Net spin moment per atom, density and formation energy of crystals that contain cobalt from calculation

The table lists the net spin moment per atom, density and formation energy of 13 crystals that contain cobalt, calculated with PBEsol in VASP. No calculation enters the mean atomic mass, which is fixed by the chemical formula.

\begin{tabular}{lrrrrr}
\hline
crystal & structure & net moment per atom (μB) & density (g/cm³) & mean atomic mass (u) & formation energy (eV/atom) \\
\hline
MnCoNi3Pt3 & Pmm2 & 1.042 & 14.47 & 109.40 & -0.1379 \\
CoNi2PtRu4 & P4/mmm & 0.313 & 12.88 & 96.96 & 0.1459 \\
MnFeCo9Pt & P3m1 & 1.597 & 10.53 & 69.69 & 0.0452 \\
LuCo5 & P6/mmm & 1.154 & 10.13 & 78.27 & -0.1041 \\
Co3Pd2PtSi3 & Amm2 & 0.161 & 10.05 & 74.33 & -0.5647 \\
Mn3Ga2Co6Sn & P-3m1 & 1.099 & 9.16 & 64.71 & -0.1971 \\
Mn3Ga2Co6Ge & P-3m1 & 1.090 & 9.02 & 60.87 & -0.2688 \\
Fe4CoNi3 & I4/mmm & 1.644 & 8.86 & 57.30 & -0.0206 \\
Fe6CoNi5 & P4/mmm & 1.655 & 8.83 & 57.29 & -0.0338 \\
MnFe6Co & R-3m & 2.022 & 8.59 & 56.12 & 0.0332 \\
Co4B3 & C2/c & 0.128 & 7.92 & 38.31 & -0.3417 \\
Co2NiO4 & spinel & 0.286 & 6.31 & 34.37 & -1.0722 \\
Ba4Co2P3Cl3 & C2/m & 0.299 & 4.28 & 72.20 & -1.1496 \\
\hline
\end{tabular}

The formation energy spans from −1.1496 eV/atom for Ba4Co2P3Cl3 to 0.1459 eV/atom for CoNi2PtRu4. Crystals with a larger net spin moment per atom tend to have a higher formation energy as well. LuCo5 departs from this trend. Its net spin moment per atom is larger than that of CoNi2PtRu4 (1.154 μB against 0.313 μB), yet its formation energy is lower (−0.1041 eV/atom against 0.1459 eV/atom).